**Crystals that contain silicon: maximum zone-centre phonon frequency without LO shift and minimum optical phonon frequency**

Calculations with GFN1-xTB in tblite provided the maximum zone-centre phonon frequency without LO shift and minimum optical phonon frequency of 12 crystals that contain silicon, which are summarized in the table below. The mean atomic mass requires no calculation of the crystal. It is obtained from the formula alone.

```
crystal	max. phonon at Γ, no LO shift (cm⁻¹)	mean atomic mass (u)	min. optical phonon at Γ (cm⁻¹)
SiGe2Sn3 (Cm)	364	88.25	21.99
Si5Ge5Sn2 (Cm)	429	61.75	29.98
Si3Sn5 (P-43m)	353	84.73	-25.08
Si3Sn13 (P3m1)	343	101.72	15.88
SiGe (Pmma)	433	50.36	83.40
TiSi3C4 (P-4m2)	767	22.52	152.13
Si5SnC6 (Pm)	835	27.60	122.36
Si3SnC4 (P3m1)	856	31.38	98.90
Si4Ge3C3 (Imm2)	628	36.63	-811.33
SiGe2 (fluorite)	180	57.78	120.08
Co3PtSi4 (R3)	391	60.53	93.05
Si7Sn (Pmm2)	465	39.41	64.38
```

Among these crystals, Si3SnC4 has the highest maximum zone-centre phonon frequency without LO shift (856 cm⁻¹), while SiGe2 has the lowest (180 cm⁻¹). When the crystals are compared pairwise, the one with the higher mean atomic mass mostly has the lower maximum zone-centre phonon frequency without LO shift. An exception is found in SiGe2Sn3 and SiGe2. The mean atomic mass is 88.25 u for SiGe2Sn3 and 57.78 u for SiGe2, so SiGe2Sn3 has the higher mean atomic mass, while its maximum zone-centre phonon frequency without LO shift, 364 cm⁻¹, is higher than that of SiGe2, 180 cm⁻¹. If the table is split into the 4 crystals that contain carbon and the remainder, the mean maximum zone-centre phonon frequency without LO shift is 772 cm⁻¹ in the first group and 370 cm⁻¹ in the second.

Negative entries in the phonon table are how imaginary frequencies are listed. Any such entry means that the structure, as given, is not stable.